The table below lists the elastic constant C33 and elastic constant C11 of 10 crystals that contain cobalt, calculated with PBEsol in the unnamed code.

```
crystal     structure  C33 (GPa)  C11 (GPa)
Al2Co          I4/mmm     211.18        186
Al6CoNiCu2       P3m1     295.99        245
Mn4Co3Ni       P4/mmm     295.11        304
ScCrFeCoO6         R3     261.25        354
FeCo8Ni3        P-31m     443.07        398
Ta5CoMo4       P4/mmm     403.46        405
TiNbCo6         P-6m2     480.36        414
TiCdCo6C2      P4/mmm     426.35        454
NbCo6Mo         P-6m2     534.31        478
CoRuMo2        P4/mmm     434.75        529
```

At the top of the range in elastic constant C11 sits CoRuMo2 with 529 GPa, and at the bottom Al2Co with 186 GPa. In most cases, the crystal with the higher elastic constant C11 also has the higher elastic constant C33.

Compare ScCrFeCoO6 and Al6CoNiCu2: ScCrFeCoO6 has a higher elastic constant C11, 354 GPa against 245 GPa, and still its elastic constant C33 of 261.25 GPa is lower than the 295.99 GPa of Al6CoNiCu2. TiCdCo6C2 and FeCo8Ni3 are another exception. TiCdCo6C2 has the higher elastic constant C11 (454 GPa against 398 GPa), yet its elastic constant C33 is lower than that of FeCo8Ni3 (426.35 GPa against 443.07 GPa).